The table below lists the minimum direct gap, electron affinity and ionisation energy of 11 films that contain oxygen, as calculated with HSE03 in the unnamed code. The crystal structures used in these calculations had previously been relaxed with PBE.

```
crystal,crystal structure,film,minimum direct gap (eV),electron affinity (eV),ionisation energy (eV)
CO2(100),P4_12_12,10.2 Å,6.99,3.7,10.61
NaNbO3(10-11),R-3,17.9 Å,5.20,2.4,7.47
ScTaO4(010),C2/c,16.2 Å,4.97,2.6,7.51
TiWO5(100),Pmn2_1,3.8 Å,4.00,3.9,7.90
SrTiO3(100),I4/mcm,11.1 Å,3.79,3.3,7.04
Sr2ZrSnO6(100),P4/mbm,11.6 Å,3.51,3.3,6.83
V2Tl4O7(10-10),P-3m1,15.8 Å,3.36,2.8,6.14
ZnAlInO4(11-20),R3m,4.9 Å,2.46,4.0,6.45
CaZn2CdO4(110),–,"9 Å, Ca at the surface",2.43,3.1,4.53
SrZn2CdO4(110),–,"9 Å, Sr at the surface",1.86,2.0,2.87
MgZn3O4(11-20),R-3m,6.1 Å,1.74,4.0,5.75
```

A higher ionisation energy is usually accompanied by a larger minimum direct gap in this table. An exception is TiWO5(100) compared with NaNbO3(10-11). Its ionisation energy is higher: 7.90 eV versus 7.47 eV. Its minimum direct gap is smaller: 4.00 eV versus 5.20 eV. The 4 crystals that contain zinc have a mean minimum direct gap of 2.12 eV, compared with 4.55 eV for the others. The minimum direct gap is largest for CO2(100), with 6.99 eV, and smallest for MgZn3O4(11-20), with 1.74 eV.